## Maximum zone-centre phonon frequency without LO shift, volume per atom, formation energy and minimum optical phonon frequency of crystals of space group Immm

Below are the maximum zone-centre phonon frequency without LO shift, volume per atom, formation energy and minimum optical phonon frequency of 9 crystals of space group Immm. Each value comes from a PET-OMat-S calculation carried out in UPET.

| crystal | max. phonon at Γ, no LO shift (cm⁻¹) | volume per atom (Å³) | formation energy (eV/atom) | min. optical phonon at Γ (cm⁻¹) |
|---|---|---|---|---|
| K4AgCl5 | 180.5 | 30.0 | -1.776 | -65.81 |
| Ga8Pb3 | 220.1 | 23.4 | 0.033 | -31.28 |
| Ge2SnS3 | 200.7 | 21.7 | -0.263 | -127.32 |
| Co2IrSi6 | 397.3 | 13.8 | -0.446 | 109.02 |
| VCu2 | 262.8 | 12.2 | 0.118 | 140.92 |
| Sc3In2N5 | 582.2 | 12.1 | -1.036 | 106.99 |
| Sc4InN5 | 609.0 | 11.8 | -1.501 | 116.21 |
| Zr2TiN3 | 543.0 | 11.4 | -1.759 | 151.64 |
| Hf3V2N5 | 567.3 | 10.7 | -1.474 | 94.19 |

The largest volume per atom belongs to K4AgCl5 (30.0 Å³) and the smallest to Hf3V2N5 (10.7 Å³). On the whole, the maximum zone-centre phonon frequency without LO shift is lower where the volume per atom is larger, although the rule is not strict. One exception is Sc3In2N5, which has a larger volume per atom than Zr2TiN3 (12.1 Å³ against 11.4 Å³) but a higher maximum zone-centre phonon frequency without LO shift (582.2 cm⁻¹ against 543.0 cm⁻¹). The comparison of Sc4InN5 and Hf3V2N5 gives one more exception, because Sc4InN5 has the larger volume per atom (11.8 Å³ against 10.7 Å³) and still a maximum zone-centre phonon frequency without LO shift that is higher, namely 609.0 cm⁻¹ for Sc4InN5 compared with 567.3 cm⁻¹ for Hf3V2N5. The comparison of VCu2 with Sc3In2N5 shows that a similar volume per atom (12.2 Å³ and 12.1 Å³) does not imply a similar maximum zone-centre phonon frequency without LO shift (262.8 cm⁻¹ and 582.2 cm⁻¹). Among the crystals, 4 contain nitrogen. Their volume per atom averages 11.5 Å³, while that of the others averages 20.2 Å³. When reading the phonon frequencies below, treat each negative number as an imaginary frequency. Its presence means that the structure is not stable in this form.